# Point defects in crystals that contain nitrogen: calculated maximum atomic spin moment and gap between filled and empty levels

Calculations with PBE in CP2K have given us the maximum atomic spin moment and gap between filled and empty levels of 9 point defects in crystals that contain nitrogen, which are set out in the table below. We took the crystal structures as relaxed earlier with PBEsol.

\begin{tabular}{lrrrr}
\hline
crystal & crystal structure & defect & max. spin moment of an atom (μB) & gap between filled and empty levels (eV) \\
\hline
Sc2Al3InN6 & P31m & Ge-doped, cell of 36 atoms & 0.53 & 0.000 \\
ScAlGaN3 & I4mm & Hg-doped, −2\% biaxial strain in the (001) plane, cell of 30 atoms & 0.17 & 0.000 \\
Mg4Si3SnN8 & P-4 & H interstitial, cell of 33 atoms & 0.56 & 0.000 \\
ScAlN2 & Cm & Cd-doped, +1.5\% biaxial strain in the (10-10) plane, cell of 36 atoms & 0.26 & 0.000 \\
LaBN2 & P-1 & B interstitial, cell of 25 atoms & 0.42 & 0.112 \\
Si3Ge3N8 & C2 & N vacancy (site 3 of 4), cell of 27 atoms & 0.62 & 0.333 \\
Si5GeN8 & Pm & 12.5\% C & 0.76 & 0.348 \\
Si2GeN4 & P2\_1/m & O-doped, cell of 28 atoms & 0.74 & 0.432 \\
Si2N2O & Cmc2\_1 & S-doped, cell of 30 atoms & 0.72 & 1.329 \\
\hline
\end{tabular}

There is a general tendency for the maximum atomic spin moment to be larger where the gap between filled and empty levels is larger, even if not every crystal follows it. The comparison between the B interstitial in LaBN2 and the H interstitial in Mg4Si3SnN8 runs the other way. Although the gap between filled and empty levels of the B interstitial in LaBN2 is larger, at 0.112 eV against 0.000 eV, its maximum atomic spin moment is smaller, at 0.42 μB against 0.56 μB.